Computed minimum direct gap and effective electron mass of crystals that contain selenium

For 12 crystals that contain selenium, the minimum direct gap and effective electron mass were calculated at the PBE+D3(BJ) level in SIESTA 5.4.2. The results are tabulated below. The mean atomic mass column was taken from the formula, not from the calculations.

```
crystal           mean atomic mass (u)  minimum direct gap (eV)  electron mass (mₑ)
Mg6Te4SeS (C222)                 63.94                     2.31                 0.2
Mg4CdSe5 (R3m)                   60.45                     1.82                 0.2
Ga4SeS3 (P3m1)                   56.76                     1.40                 0.2
Al2Se3 (P-3m1)                   58.18                     1.20                 0.3
SnSeS (Pmn2_1)                   76.58                     0.63                 0.3
GaInSeS (R3m)                    73.89                     0.59                 0.1
Sn3Se5S (R3)                     87.01                     0.59                 0.3
Se5S (C2)                        71.15                     0.57                 0.1
Ga2In4Se5S (Cm)                  85.47                     0.54                 0.1
GaIn2Se3 (Cm)                    89.38                     0.45                 0.1
GaInSe2 (P6_3mc)                 85.62                     0.44                 0.1
In4Se3S (Cm)                     91.03                     0.33                 0.1
```

As a rule, where the minimum direct gap was larger, the mean atomic mass was lower. The trend did not hold for Mg6Te4SeS compared with Ga4SeS3. Although Mg6Te4SeS had the larger minimum direct gap (2.31 eV versus 1.40 eV), its mean atomic mass (63.94 u) was higher than that of Ga4SeS3 (56.76 u). The 5 crystals that contain indium had a mean minimum direct gap of 0.47 eV, the others one of 1.22 eV. Of all entries, Mg6Te4SeS had the largest minimum direct gap (2.31 eV) and In4Se3S the smallest (0.33 eV).